We calculated the maximum atomic spin moment, change in volume per atom and gap between filled and empty levels of 6 point defects in crystals that contain nitrogen with PBE, using GPAW 26.7.0. The results are shown in the table below.

```
crystal   crystal structure                      defect  max. spin moment of an atom (μB)  change in volume (%)  gap between filled and empty levels (eV)
Si2GeN4               I-42d   C-doped, cell of 28 atoms                              0.23                   1.1                                     0.887
NaH2N                  Fddd   C-doped, cell of 32 atoms                              0.25                   1.9                                     1.361
Si3N4                 I-43d                    16.7% Al                              0.06                   3.2                                     0.000
Si3Ge3N8                 Pm  Bi-doped, cell of 28 atoms                              0.14                   4.2                                     0.040
Si2N2O               Cmc2_1                    8.33% Bi                              0.18                   4.6                                     0.300
H4NF                 P6_3mc   C-doped, cell of 36 atoms                              0.26                   7.4                                     1.861
```

The crystal with the largest maximum atomic spin moment is C-doped H4NF (0.26 μB), and the one with the smallest maximum atomic spin moment is Si3N4 with 16.7% Al (0.06 μB). In this table, the ranking by gap between filled and empty levels matches the ranking by maximum atomic spin moment completely. No crystal changes its position between the two.